# Layer spacing, mean nearest-neighbour distance and band gap of sheets that contain tin

Calculations with vdW-DF-cx in SIESTA gave layer spacing, mean nearest-neighbour distance and band gap for 8 sheets that contain tin. The results are listed below.

| crystal | form | layer spacing (Å) | mean nearest-neighbour distance (Å) | band gap (eV) |
|---|---|---|---|---|
| VSnS4 | 2 layers | 5.5228 | 2.3944 | 0.00 |
| SnBiSbTe4 | 2 layers | 13.9174 | 3.0998 | 0.48 |
| SnO | 3 layers | 4.7926 | 2.2639 | 0.51 |
| PtSnSe3S | 2 layers | 5.5738 | 2.5220 | 0.87 |
| TiSnS4 | 2 layers | 5.6953 | 2.4756 | 0.00 |
| CuSnO2 | 2 layers | 4.0427 | 2.0342 | 0.00 |
| PtSnS4 | 2 layers | 5.3286 | 2.4440 | 1.17 |
| SnTeS | 4 layers | 6.2260 | 2.7716 | 0.00 |

Sorted by mean nearest-neighbour distance, the crystals show a mostly rising layer spacing. A crystal with a larger mean nearest-neighbour distance usually has a larger layer spacing. PtSnSe3S does not follow this. Its mean nearest-neighbour distance is larger than that of TiSnS4, 2.5220 Å against 2.4756 Å. Yet its layer spacing is smaller: 5.5738 Å against 5.6953 Å. SnBiSbTe4 has the largest mean nearest-neighbour distance in the table, 3.0998 Å. The smallest mean nearest-neighbour distance belongs to CuSnO2, with 2.0342 Å.